### Band gap and effective hole mass of crystals of space group R3m

This table holds calculated band gap and effective hole mass for 15 crystals of space group R3m. The method was PBE, and the program was CP2K. All calculations use structures relaxed with LDA. Mean atomic mass needs no calculation and is derived from the formula.

| crystal | band gap (eV) | mean atomic mass (u) | hole mass (mₑ) |
|---|---|---|---|
| TiSi3O8 | 4.31 | 22 | 1.45 |
| ScZnAlO4 | 3.42 | 29 | 1.72 |
| Cs2In2Br3F3 | 2.39 | 79 | 1.26 |
| MgZn4S5 | 2.36 | 45 | 0.45 |
| MgZn3CdS5 | 1.82 | 49 | 0.55 |
| HfSi4GeN8 | 1.58 | 34 | 0.68 |
| Al2AsP | 1.31 | 40 | 0.32 |
| Al2Ga3As2P3 | 1.30 | 51 | 0.23 |
| Y3GaInN5 | 1.26 | 52 | 0.66 |
| Zn3Cd2Se2S3 | 1.22 | 68 | 0.33 |
| Si4SnC5 | 1.19 | 29 | 0.61 |
| Al2Ga2In3P7 | 1.06 | 54 | 0.25 |
| Hf2AgIrSn2 | 0.79 | 149 | 0.41 |
| YSc2In2N5 | 0.70 | 48 | 0.41 |
| Al5SbAs3P | 0.40 | 51 | 0.29 |

TiSi3O8 has the largest band gap in the table, 4.31 eV. The smallest belongs to Al5SbAs3P, with 0.40 eV. Broadly, band gap rises with effective hole mass. YSc2In2N5 and Al2Ga3As2P3 go against this tendency. The effective hole mass of YSc2In2N5 is 0.41 mₑ and that of Al2Ga3As2P3 is 0.23 mₑ, but the band gap of YSc2In2N5, 0.70 eV, is smaller than that of Al2Ga3As2P3, 1.30 eV.